## Table of mean nearest-neighbour distance and Young's modulus: crystals that contain tungsten

Calculated with rVV10 in the unnamed plane-wave code: mean nearest-neighbour distance and Young's modulus of 17 crystals that contain tungsten. Mean atomic mass is a property of the formula, not a result of these runs.

```
crystal,structure,mean nearest-neighbour distance (Å),Young's modulus (GPa),mean atomic mass (u)
W3Te5O,Cm,2.4682,56.5,134
W2Te3Se,P3m1,2.7079,73.3,138
W2Te3S,Cm,2.6035,71.2,130
WMoTe2S2,P-6m2,2.6075,73.8,100
WTeSe,P6_3mc,2.6458,78.0,130
TaWS4,P-6m2,2.4689,80.5,82
ZnWO4,P2/c,1.8910,131.3,52
WMoSe4,P-3m1,2.5713,80.1,99
Ag2WSe4,I-42m,2.4818,33.9,102
WTe2,P6_3/mmc,2.7683,70.2,146
WMoS4,P-3m1,2.4377,92.5,68
W4Te3S5,Cm,2.5156,78.8,107
ZnWO4,C2/c,1.8669,94.9,52
W3MoO8,P-6m2,2.0633,150.8,65
W3MoSe2S6,P3m1,2.4625,91.0,83
W3Te2S4,P1,2.5105,66.1,104
NbWS4,P-6m2,2.4707,77.5,67
```

The Young's modulus ranges from 33.9 GPa for Ag2WSe4 to 150.8 GPa for W3MoO8. As a rule, where the Young's modulus is higher, the mean atomic mass is lower. The tendency does not always hold. For W2Te3Se, the Young's modulus is higher than for Ag2WSe4 (73.3 GPa against 33.9 GPa), and still its mean atomic mass is higher (138 u against 102 u). The same break shows for WMoSe4 against NbWS4. With the higher Young's modulus, 80.1 GPa against 77.5 GPa, WMoSe4 still has a mean atomic mass that is higher, 99 u against 67 u. Nearly equal Young's modulus (78.0 GPa for WTeSe, 77.5 GPa for NbWS4) comes here with clearly different mean atomic mass, 130 u against 67 u. Mean Young's modulus: 108.4 GPa for the 4 crystals that contain oxygen, 74.4 GPa for the others.